Band gaps of crystals that contain oxygen

Table lists 7 crystals that contain oxygen with band gaps, calculated with PW91 in GPAW. Relaxation was done separately, with PBEsol. The mean atomic mass column comes from the formula, not from the calculations.

```json
[
  {"crystal": "Ta2O5", "structure": "I4/mmm", "mean atomic mass (u)": 63, "band gap (eV)": 1.68},
  {"crystal": "Ba2CoWO6", "structure": "Fm-3m", "mean atomic mass (u)": 61, "band gap (eV)": 0.00},
  {"crystal": "MnWO4", "structure": "Cmmm", "mean atomic mass (u)": 50, "band gap (eV)": 0.00},
  {"crystal": "SrZrO3", "structure": "cubic perovskite", "mean atomic mass (u)": 45, "band gap (eV)": 3.39},
  {"crystal": "Ba2SrTi3O9", "structure": "Amm2", "mean atomic mass (u)": 43, "band gap (eV)": 2.07},
  {"crystal": "ScInO3", "structure": "P6_3/mmc", "mean atomic mass (u)": 42, "band gap (eV)": 2.44},
  {"crystal": "Li2TaAsO6", "structure": "R-3", "mean atomic mass (u)": 37, "band gap (eV)": 2.79}
]
```

Crystals with a larger band gap mostly have a lower mean atomic mass. SrZrO3 vs ScInO3: the band gap of SrZrO3 is larger (3.39 eV vs 2.44 eV), its mean atomic mass higher (45 u vs 42 u). Contrary to the trend.